Volume per atom, density and band gap of crystals that contain fluorine: calculated values

Calculations with rVV10 in the unnamed code provided the volume per atom, density and band gap of the 10 crystals that contain fluorine collected in the following table.

| crystal | structure | volume per atom (Å³) | density (g/cm³) | band gap (eV) |
|---|---|---|---|---|
| RbKAl2F8 | Cmmm | 13.6 | 3.4 | 6.80 |
| PaRbF6 | Cmme | 19.1 | 4.7 | 3.90 |
| Ba2GeSnF8 | P4mm | 16.7 | 5.1 | 3.48 |
| SnF4 | C2/c | 12.0 | 5.4 | 2.74 |
| TlF | rock salt | 21.9 | 8.5 | 1.91 |
| H11C23S2O2F5 | P-1 | 10.5 | 1.8 | 1.57 |
| H3C8NOF2 | P2_1/c | 10.1 | 1.8 | 0.93 |
| H6C14SN2OF2 | P-1 | 10.9 | 1.7 | 0.25 |
| LiF2 | Cmce | 9.7 | 2.6 | 0.00 |
| PH20C20S12O4F6 | P-1 | 11.7 | 1.9 | 0.00 |

Crystals with a higher density generally have a larger volume per atom as well, although the relation is not strict. LiF2 and H6C14SN2OF2 do not follow the tendency. The density is 2.6 g/cm³ for LiF2 and 1.7 g/cm³ for H6C14SN2OF2, so higher for LiF2, while the volume per atom of LiF2 (9.7 Å³) is smaller than that of H6C14SN2OF2 (10.9 Å³). The relation used here is that density equals mean atomic mass over volume per atom. A mass in u divided by a volume in Å³ is converted to g/cm³ by the factor 1.6605.

It should be recognized that such calculations cannot determine whether every crystal listed can actually be prepared. Several are known only from theory.